The table below lists the electron affinity, minimum direct gap and ionisation energy of 7 films with (110) faces, all calculated with PBE+rVV10L in VASP. The crystal structures were relaxed beforehand with PBEsol.

| crystal | crystal structure | film | electron affinity (eV) | minimum direct gap (eV) | ionisation energy (eV) |
|---|---|---|---|---|---|
| BeSe(110) | zinc blende | 7.3 Å | 3.50 | 3.1 | 6.0 |
| Pb2SeS(110) | P4/mmm | 6.0 Å | 2.92 | 1.4 | 4.3 |
| BaTe(110) | rock salt | 12.3 Å | 2.69 | 1.2 | 3.9 |
| Pb3Te2Se(110) | I4/mmm | 12.7 Å | 3.61 | 1.0 | 4.6 |
| ScN(110) | rock salt | 9.5 Å | 3.03 | 0.8 | 3.4 |
| InAlN2(110) | I-42d | 5.0 Å | 4.38 | 0.7 | 5.1 |
| CoSbO4(110) | Imma | 8.4 Å | 5.07 | 0.7 | 5.8 |

As a rule, though not a strict one, the crystals with a larger minimum direct gap are those with a smaller electron affinity. The tendency does not always hold. For BeSe(110) the minimum direct gap is 3.1 eV, for BaTe(110) it is 1.2 eV. The electron affinity of BeSe(110) is 3.50 eV, which is larger than the 2.69 eV of BaTe(110). The 3 crystals that contain selenium have a mean minimum direct gap of 1.8 eV, the others one of 0.8 eV.